We calculated the volume per atom, band gap and density for 17 crystals of three elements, using r2SCAN+D3(BJ)-ATM in the unnamed code, and collected the results in the table that follows. Unlike the other columns, the mean atomic mass follows from the formula alone.

```
crystal   structure  mean atomic mass (u)  volume per atom (Å³)  band gap (eV)  density (g/cm³)
AgPN2         I-42d                    42                10.941           2.40             6.33
AlI3O9         P6_3                    42                13.989           3.99             5.04
ZrTiS4        P-3m1                    45                21.141           0.58             3.50
BaZnF4       Cmc2_1                    46                14.664           5.45             5.26
YTaO4          P2_1                    56                11.773           3.61             7.85
GaIn2N3          Cm                    57                13.975           0.54             6.76
NaNdS2         R-3m                    58                23.782           1.35             4.04
GaInS2          R3m                    62                23.967           1.49             4.31
LiAlTe2        Amm2                    72                26.614           0.00             4.51
Ga5SbAs4       Imm2                    77                23.610           0.60             5.42
W2Se3O3        Cmm2                    82                26.152           0.00             5.18
MgCd3Se4      P-43m                    85                27.822           1.61             5.05
Mg3CdTe4      P-4m2                    87                33.652           2.51             4.29
Ta5W2C7        R-3m                    97                10.842           0.00            14.84
Cd4TeSe3       P3m1                   102                30.005           0.59             5.63
ZnCdTe2       P-4m2                   108                31.331           1.40             5.74
Hg4Te3Se      P-43m                   158                33.510           0.00             7.83
```

Of all the crystals here, the volume per atom is largest for Mg3CdTe4 (33.652 Å³) and smallest for Ta5W2C7 (10.842 Å³). The volume per atom and the mean atomic mass go the same way on the whole, in that the larger the one, the higher the other, as a rule rather than without fail. The tendency does not hold for every pair. NaNdS2 has the larger volume per atom (23.782 Å³ against 10.842 Å³ for Ta5W2C7), yet its mean atomic mass of 58 u is lower than that of Ta5W2C7, at 97 u. Averaged over the 5 crystals that contain tellurium, the volume per atom is 31.022 Å³. For the remaining ones it is 18.555 Å³. For Mg3CdTe4 and Hg4Te3Se the volume per atom barely differs (33.652 Å³, 33.510 Å³), whereas the mean atomic mass clearly does (87 u, 158 u).